Table of substitution energy and distance to the site's neighbours for zirconium-doped crystals

Each row is one of 11 zirconium-doped crystals. The columns give the substitution energy and distance to the site's neighbours. These are calculated values (r2SCAN, the unnamed code).

```
crystal     crystal structure                      defect  substitution energy (eV)  mean distance to neighbours (Å)
MoN                    P6_3mc  Zr-doped, cell of 32 atoms                     -1.87                            2.237
NbN                   WC type  Zr-doped, cell of 36 atoms                     -0.25                            2.273
HfTi3Si3Ge                 Pm  Zr-doped, cell of 32 atoms                     -0.29                            2.744
Pd                        fcc  Zr-doped, cell of 27 atoms                     -4.26                            2.765
Hf4Co7Ge6               Im-3m  Zr-doped, cell of 34 atoms                     -0.12                            2.787
HfTiSi2Ge2               F222  Zr-doped, cell of 36 atoms                     -0.31                            2.851
NbIr                   P4/mmm  Zr-doped, cell of 32 atoms                     -0.40                            2.877
TiAl                   P4/mmm  Zr-doped, cell of 32 atoms                      0.09                            2.888
ThAu                     Cmcm  Zr-doped, cell of 24 atoms                      0.48                            2.967
TaWMo                    I4mm  Zr-doped, cell of 27 atoms                      0.64                            2.993
Ti5Nb                  P6/mmm  Zr-doped, cell of 36 atoms                      0.27                            3.040
```

Compare the distance to the site's neighbours and substitution energy columns. Mostly, where the distance to the site's neighbours is larger, the substitution energy is higher too. Compare Zr-doped NbIr (distance to the site's neighbours 2.877 Å, substitution energy -0.40 eV) with Zr-doped NbN (distance to the site's neighbours 2.273 Å, substitution energy -0.25 eV). Zr-doped NbIr has the larger distance to the site's neighbours, yet the lower substitution energy. For Zr-doped Pd and Zr-doped Hf4Co7Ge6, the distance to the site's neighbours is close: 2.765 Å versus 2.787 Å. The substitution energy is not close: -4.26 eV versus -0.12 eV. Zr-doped Pd has the lowest substitution energy of all entries. Zr-doped TaWMo has the highest substitution energy.

Defect energies here refer to the pure elements as the source and sink of atoms. The defects are neutral.